For 6 crystals of four elements, the net spin moment per atom, degree of spin polarisation near the Fermi level and mean nearest-neighbour distance were calculated with PBE, using VASP, and are given below.

| crystal | net moment per atom (μB) | degree of spin polarisation (%) | mean nearest-neighbour distance (Å) |
|---|---|---|---|
| Mn6SiGeC2 (P4/mmm) | 0.57 | 34.56 | 2.037 |
| Cd2Co3Ni3C2 (P4mm) | 0.10 | 12.04 | 2.072 |
| Pr2VCrO6 (P4/mmm) | 0.89 | 95.83 | 2.092 |
| BaRu2SnO6 (P4/mmm) | 0.29 | 9.50 | 2.152 |
| Fe2Ni3Pd2Ir (Pmm2) | 1.17 | 40.19 | 2.538 |
| Mn3CuAu2Sn2 (Amm2) | 1.28 | 38.28 | 2.791 |

No crystal in the table had a mean nearest-neighbour distance above that of Mn3CuAu2Sn2, which was 2.791 Å, or below that of Mn6SiGeC2, which was 2.037 Å. The mean nearest-neighbour distance tended to follow the net spin moment per atom. Crystals whose net spin moment per atom was larger generally showed a larger mean nearest-neighbour distance. Mn6SiGeC2 and Cd2Co3Ni3C2 went against this. With a net spin moment per atom of 0.57 μB, Mn6SiGeC2 exceeded Cd2Co3Ni3C2, at 0.10 μB, yet the mean nearest-neighbour distance of Mn6SiGeC2 was 2.037 Å and thus smaller than the 2.072 Å of Cd2Co3Ni3C2.